All values in the table are calculated. They cover the elastic constant C12, elastic constant C13 and Young's modulus of 10 crystals of space group P6_3/mcm and come from PET-OMAD-S runs in UPET 0.3.1.

| crystal | C12 (GPa) | C13 (GPa) | Young's modulus (GPa) |
|---|---|---|---|
| Sr6GaAs5 | 14.64 | 16.7 | 47.8 |
| Sr6GaP5 | 17.43 | 21.6 | 56.4 |
| Ca5Bi3 | 20.35 | 16.0 | 58.4 |
| Y5Bi3 | 45.46 | 27.1 | 85.5 |
| Zr3Nb2Al3 | 94.73 | 72.5 | 117.7 |
| Hf3Nb2Al3 | 103.04 | 77.0 | 133.7 |
| Ti2Nb3Si3 | 155.95 | 70.7 | 152.7 |
| Ta5P6 | 66.11 | 74.0 | 174.8 |
| Hf3Ti2Si3 | 118.88 | 46.1 | 192.0 |
| Ta5C6 | 121.74 | 173.3 | 373.4 |

In most cases a crystal with a higher Young's modulus also has a higher elastic constant C12. Compare Ta5P6 and Hf3Nb2Al3: 174.8 GPa against 133.7 GPa for the Young's modulus, but 66.11 GPa against 103.04 GPa for the elastic constant C12, so the elastic constant C12 of Ta5P6 is lower despite its higher Young's modulus. The highest Young's modulus belongs to Ta5C6 (373.4 GPa), the lowest Young's modulus to Sr6GaAs5 (47.8 GPa).